# Crystals that contain manganese, calculated density of states near the Fermi level and net spin moment per atom

Below are density of states near the Fermi level and net spin moment per atom for 16 crystals that contain manganese. These are calculated values, obtained with PBE in FLEUR. The geometries used here come from a prior PBEsol relaxation. Mean atomic mass comes from the chemical formula, not from the calculations.

```
crystal             mean atomic mass (u)  DOS within 0.2 eV of the Fermi level (states/eV per atom)  net moment per atom (μB)
V2MnFe (P4/mmm)                       53                                                      0.890                      0.14
TaMnB4 (R3m)                          47                                                      0.401                      0.23
MnCrSe2 (P-3m1)                       66                                                      0.540                      0.23
Mn3Al (I4/mmm)                        48                                                      0.948                      0.36
MnAl2ReSn2 (P-4m2)                    89                                                      0.345                      0.45
HfMnB (P-62m)                         81                                                      0.605                      0.49
MnMo (Cmmm)                           75                                                      0.963                      0.65
MnFePt6 (Fm-3m)                      160                                                      0.858                      1.08
MnNi2Pt (Pmm2)                        92                                                      1.048                      1.26
Mn2FeCu4Pt (Pmm2)                     77                                                      0.568                      1.29
MnFe3Pd2Pt2 (Pmmm)                   103                                                      1.077                      1.65
Mn2FeCo (Heusler)                     56                                                      0.926                      1.74
Mn2PBr (P3m1)                         55                                                      0.595                      1.76
MnFe3 (P4/mmm)                        56                                                      0.991                      1.79
MnFe4Co3 (Pm)                         57                                                      0.860                      2.17
Mn2CoAu (P4/mmm)                      91                                                      0.476                      2.22
```

In this table the density of states near the Fermi level and the net spin moment per atom show no clear relation. With 0.605 states/eV per atom and 0.595 states/eV per atom, the densities of states near the Fermi level of HfMnB and Mn2PBr nearly match. Their net spin moments per atom, 0.49 μB and 1.76 μB, do not. The highest density of states near the Fermi level is found for MnFe3Pd2Pt2, with 1.077 states/eV per atom. The lowest is found for MnAl2ReSn2, with 0.345 states/eV per atom.